Below are calculated values of the density of states near the Fermi level and volume per atom for 10 crystals that contain nitrogen. The method throughout was PBEsol, run in VASP. Unlike the other columns, the mean atomic mass is not a computed quantity but follows from the formula.

```
crystal    structure  DOS within 0.2 eV of the Fermi level (states/eV per atom)  mean atomic mass (u)  volume per atom (Å³)
AlIn2PN2       I-4m2                                                       0.08                  52.6                  16.1
In2B3As4N        R3m                                                       0.20                  57.6                  15.9
Ca3AlN3       P4/mmm                                                       0.33                  27.0                  15.9
GaBSbN          P3m1                                                       0.14                  54.1                  15.0
LiTa2BiN4      I-4m2                                                       0.34                  79.2                  11.6
ZrHf2VN4        Cmmm                                                       0.39                  69.4                  10.8
HfMo2CN2       P-3m1                                                       0.50                  68.4                  10.5
Ta2Mo2CN3       P3m1                                                       0.31                  76.0                  10.4
TaNbVN3         P3m1                                                       0.58                  61.1                   9.8
VRuCN         P6_3mc                                                       0.64                  44.5                   9.3
```

For volume per atom, the extremes are AlIn2PN2 at 16.1 Å³ and VRuCN at 9.3 Å³, the former being the largest and the latter the smallest in the set. On the whole, crystals with a higher density of states near the Fermi level have a smaller volume per atom. The tendency is not without exceptions. It does not hold for LiTa2BiN4 against Ta2Mo2CN3: density of states near the Fermi level 0.34 states/eV per atom against 0.31 states/eV per atom, but volume per atom 11.6 Å³ against 10.4 Å³, so the volume per atom of LiTa2BiN4 is larger. A caution: some of these crystals exist only on paper, and calculations like these cannot show whether they can be made.